**Calculated defect formation energy and maximum shift of a host atom of point defects in crystals that contain silicon**

The table below gives the defect formation energy and maximum shift of a host atom of 12 point defects in crystals that contain silicon. All values were obtained from MACE-MPA-0 calculations carried out in MACE 0.3.16.

| crystal | crystal structure | defect | defect formation energy (eV) | max. shift of a host atom (Å) |
|---|---|---|---|---|
| SiSn | R3m | Sn vacancy (site 2 of 5), cell of 29 atoms | 1.496 | 2.55 |
| SiGe2Sn | P-4m2 | Sn interstitial, cell of 33 atoms | 2.468 | 1.64 |
| Si4GeC | P3m1 | C interstitial, cell of 25 atoms | 1.515 | 0.58 |
| Si5Ge5Sn2 | Pm | H interstitial, cell of 25 atoms | 0.918 | 0.51 |
| CoWSi4 | P4/mmm | W interstitial, cell of 25 atoms | 0.863 | 0.48 |
| SiGe7 | P-43m | Ge vacancy (next to 4 Ge), cell of 63 atoms | 1.883 | 0.34 |
| TiTaSi4 | Amm2 | Si vacancy (site 3 of 4), cell of 29 atoms | 1.537 | 0.18 |
| ThIrSi3 | I4mm | Ar interstitial, −2% biaxial strain in the (001) plane, cell of 26 atoms | 1.448 | 0.15 |
| NbSi2 | P6_222 | Nb vacancy, cell of 26 atoms | 3.554 | 0.14 |
| Si4SnC5 | R3m | Cu interstitial, cell of 31 atoms | 3.840 | 0.13 |
| TaSiAs | P4/nmm | Ta-on-As antisite, cell of 24 atoms | 2.908 | 0.11 |
| ZrTiSi4 | Amm2 | Zr-on-Ti antisite, cell of 30 atoms | -0.169 | 0.07 |

Within this set, the defect formation energy does not vary with the maximum shift of a host atom in any systematic way.

Only neutral defects are considered, and atoms are taken from or returned to the pure elements.